Calculated here with PBEsol in VASP: minimum direct gaps of 7 crystals of space group P3m1, one row per crystal. The geometries used here come from an earlier relaxation with PBE. The column for mean atomic mass is fixed by each formula and was not calculated.

```
crystal     minimum direct gap (eV)  mean atomic mass (u)
ScAlN2                         3.14                 24.99
Si2GeC3                        3.16                 27.47
Mg4Te3Se                       1.85                 69.87
Ge2SnTeSe2                     0.41                 91.59
ZnPbSeS                        0.94                 95.90
CdPbSeS                        1.16                107.66
HgPbSeS                        0.16                129.71
```

The largest minimum direct gap in the table belongs to Si2GeC3 (3.16 eV), the smallest minimum direct gap to HgPbSeS (0.16 eV). On the whole, minimum direct gap and mean atomic mass move in opposite directions. Where the minimum direct gap is larger, the mean atomic mass is mostly lower. Not every pair follows the tendency. The minimum direct gap of CdPbSeS is larger than that of Ge2SnTeSe2 (1.16 eV versus 0.41 eV), while its mean atomic mass of 107.66 u is higher than the 91.59 u of Ge2SnTeSe2. Mean minimum direct gap: 0.75 eV for the 3 crystals that contain lead, 2.14 eV for all others. For ZnPbSeS 0.94 eV, CdPbSeS 1.16 eV, HgPbSeS 0.16 eV, where only one element changes down a group, the minimum direct gap goes up at some steps and down at others.